**Calculated density and lattice parameter a of crystals of space group P-31m**

Here we have 7 crystals of space group P-31m. For each one the table gives the density and lattice parameter a. These are calculated values, from r2SCAN+D3(BJ) runs in GPAW 26.7.0.

\begin{tabular}{lrr}
\hline
crystal & density (g/cm³) & a (Å) \\
\hline
HfNb2Te6 & 7.563 & 6.503 \\
SiBiTe3 & 6.147 & 7.283 \\
GeBiTe3 & 6.506 & 7.346 \\
GeSn2Se6 & 5.746 & 6.489 \\
CuAuSn2 & 10.054 & 7.353 \\
Hf2NbTe6 & 7.762 & 6.675 \\
Zr2PtS6 & 4.829 & 6.172 \\
\hline
\end{tabular}

Now compare lattice parameter a and density. Crystals with a larger lattice parameter a mostly have a higher density as well. This is a tendency, not a strict rule. Here is a case that breaks the rule. SiBiTe3 has a lattice parameter a of 7.283 Å, HfNb2Te6 one of 6.503 Å. So the lattice parameter a is larger for SiBiTe3. Its density is 6.147 g/cm³, though, and that is lower than 7.563 g/cm³ for HfNb2Te6.